Values of maximum gap near the Fermi level and maximum atomic spin moment are given for 9 point defects in crystals that contain oxygen. All were calculated with LDA in SIESTA.

```
crystal	crystal structure	defect	max. gap near the Fermi level (eV)	max. spin moment of an atom (μB)
MoO3	–	8.33% P, sheet	0.3	0.69
WMoO4	P-6m2	Mo vacancy, cell of 23 atoms	0.3	0.02
ZnIn4CdO8	F-43m	6.25% N	0.4	0.51
K2SnO3	Pnma	Sn vacancy, cell of 23 atoms	1.4	0.43
GaInO3	R3c	In vacancy, cell of 39 atoms	1.8	0.40
MgGaInO4	R3m	Ga vacancy, cell of 27 atoms	2.1	0.59
Be5CdO6	Cm	Be vacancy (site 3 of 5), cell of 35 atoms	2.9	0.45
SiO2	I-4m2	10% Ag	4.2	0.17
YClO	P4/nmm	Y vacancy, cell of 23 atoms	4.4	0.46
```

The data give no consistent trend of maximum atomic spin moment with maximum gap near the Fermi level.